### Crystals that contain indium: density and mean nearest-neighbour distance

I calculated the density and mean nearest-neighbour distance of 16 crystals that contain indium with PET-MAD-S 1.6+D3(BJ), running UPET, and set out the values in the table below. The mean atomic mass is derived from the formula of each crystal and not from the calculations.

```
crystal               density (g/cm³)  mean nearest-neighbour distance (Å)  mean atomic mass (u)
In4SbAs3 (Amm2)                  5.67                                 2.65                 100.7
GaIn3Te2S2 (P3m1)                5.18                                 2.64                  91.7
AlIn3TeSe3 (P3m1)                5.20                                 2.63                  92.0
In4AsP3 (I2_12_12_1)             5.01                                 2.56                  78.4
AlIn3Se4 (Cm)                    5.09                                 2.55                  85.9
AlInAs2 (R3m)                    4.81                                 2.49                  72.9
Al3Ga2InAs6 (Pm)                 4.64                                 2.45                  65.4
GaInS2 (P-6m2)                   4.34                                 2.43                  62.2
AlInP2 (Pmc2_1)                  3.74                                 2.40                  50.9
AlGaIn2P4 (R3m)                  4.12                                 2.40                  56.3
BeIn2P2S (P-6m2)                 4.11                                 2.33                  55.4
YInN2 (P4/nmm)                   7.11                                 2.27                  57.9
Sc3AlInN5 (I4mm)                 5.26                                 2.12                  34.7
Sc2AlInN4 (P-4m2)                4.41                                 2.04                  36.0
Al2GaInO6 (P-3m1)                5.49                                 1.91                  33.5
AlInB6P4N4 (Pm)                  3.03                                 1.71                  24.2
```

By and large, mean nearest-neighbour distance and mean atomic mass move in the same direction in this table. I note an exception in AlInP2 and YInN2. Although AlInP2 has a larger mean nearest-neighbour distance (2.40 Å) than YInN2 (2.27 Å), its mean atomic mass of 50.9 u is lower than the 57.9 u found for YInN2.